# Crystals of three elements, shear modulus, Debye temperature, density and elastic constant C12

9 crystals of three elements, shear modulus, Debye temperature, density and elastic constant C12. All values calculated with PBEsol in VASP.

| crystal | shear modulus (GPa) | elastic Debye temperature (K) | density (g/cm³) | C12 (GPa) |
|---|---|---|---|---|
| K2PdF4 (P4/mmm) | 13.1 | 247 | 3.42 | 12 |
| In4SbAs3 (I-42m) | 24.6 | 224 | 5.62 | 41 |
| MgHfAs2 (I-42d) | 10.6 | 158 | 5.41 | 50 |
| CuSbS2 (P3m1) | 30.6 | 299 | 5.18 | 54 |
| NiCuSb2 (P-3m1) | 44.2 | 291 | 8.49 | 95 |
| LuAl3C3 (P6_3/mmc) | 145.8 | 719 | 5.76 | 95 |
| Ta2Cd2O7 (Fd-3m) | 87.1 | 461 | 8.27 | 114 |
| YIn4N5 (I4/m) | 100.2 | 501 | 7.93 | 115 |
| LaPtSb (P-6m2) | 32.4 | 205 | 10.23 | 136 |

Of the crystals listed, LaPtSb has the highest density and K2PdF4 the lowest. Elastic constant C12 and density tend to rise together: where elastic constant C12 is higher, density is mostly higher.

CuSbS2 and In4SbAs3 depart from this. The elastic constant C12 of CuSbS2 is higher (54 GPa against 41 GPa), but its density is lower (5.18 g/cm³ against 5.62 g/cm³). Likewise, YIn4N5 has a higher elastic constant C12 than NiCuSb2 (115 GPa against 95 GPa) and still a lower density (7.93 g/cm³ against 8.49 g/cm³).